Outward shift of the neighbours and maximum shift of a host atom for a set of point defects in crystals that contain germanium

Calculations with PBEsol in GPAW 26.7.0 gave the outward shift of the neighbours and maximum shift of a host atom of 14 point defects in crystals that contain germanium, which are collected in this table.

\begin{tabular}{lrrrr}
\hline
crystal & crystal structure & defect & mean outward shift of neighbours (Å) & max. shift of a host atom (Å) \\
\hline
SiGe5Sn2 & P3m1 & Sn vacancy (next to 4 Ge), cell of 31 atoms & -0.530 & 0.60 \\
Si2Ge & P3m1 & Si vacancy (site 4 of 8), cell of 47 atoms & -0.314 & 0.43 \\
Si3Ge & R3m & Si vacancy (next to 1 Ge and 3 Si), cell of 27 atoms & -0.252 & 0.43 \\
Si5Ge3 & Amm2 & Si vacancy (site 2 of 4), cell of 31 atoms & -0.340 & 0.42 \\
Ge7Sn & P3m1 & Ge vacancy (site 5 of 7), cell of 31 atoms & -0.302 & 0.38 \\
Si4Ge & R3m & Si vacancy (site 3 of 8), cell of 29 atoms & -0.335 & 0.36 \\
Ru4SiGe3 & R3 & Ru-on-Si antisite, cell of 32 atoms & 0.050 & 0.28 \\
HfGeO4 & Cmmm & Hf vacancy, cell of 23 atoms & 0.100 & 0.20 \\
SiGeN2O & Cm & Si-on-Ge antisite, cell of 30 atoms & -0.105 & 0.19 \\
GeTe & R3m & Te-on-Ge antisite, +1.6\% biaxial strain in the (0001) plane, cell of 32 atoms & 0.114 & 0.19 \\
SiGe5N8 & F-43m & N vacancy (next to 4 Ge), cell of 27 atoms & -0.010 & 0.17 \\
SiGeO4 & P2\_1 & Si-on-Ge antisite, cell of 24 atoms & -0.127 & 0.15 \\
Ge4Te2SeS & Pm & Se-on-Te antisite (site 1 of 2), −1.5\% biaxial strain in the (010) plane, cell of 32 atoms & -0.077 & 0.11 \\
Ge2SiN4 & Imma & Ge-on-Si antisite, cell of 28 atoms & 0.067 & 0.08 \\
\hline
\end{tabular}

The calculated maximum shift of a host atom was largest for the Sn vacancy in SiGe5Sn2 (0.60 Å) and smallest for the Ge-on-Si antisite in Ge2SiN4 (0.08 Å). Where the maximum shift of a host atom was larger, the outward shift of the neighbours was usually smaller. One counterexample was the Ru-on-Si antisite in Ru4SiGe3, whose maximum shift of a host atom of 0.28 Å was larger than that of the Si-on-Ge antisite in SiGeO4, at 0.15 Å. Its outward shift of the neighbours, 0.050 Å, was nevertheless larger than the -0.127 Å found for the Si-on-Ge antisite in SiGeO4. The values for the Hf vacancy in HfGeO4 and the Se-on-Te antisite in Ge4Te2SeS did not follow the tendency either. The maximum shift of a host atom was 0.20 Å for the Hf vacancy in HfGeO4 and 0.11 Å for the Se-on-Te antisite in Ge4Te2SeS, so it was larger for the Hf vacancy in HfGeO4, and yet the outward shift of the neighbours of the Hf vacancy in HfGeO4, at 0.100 Å, was larger than the -0.077 Å of the Se-on-Te antisite in Ge4Te2SeS. A mean maximum shift of a host atom of 0.15 Å was found for the 3 crystals that contain nitrogen, compared with 0.32 Å for the remaining ones.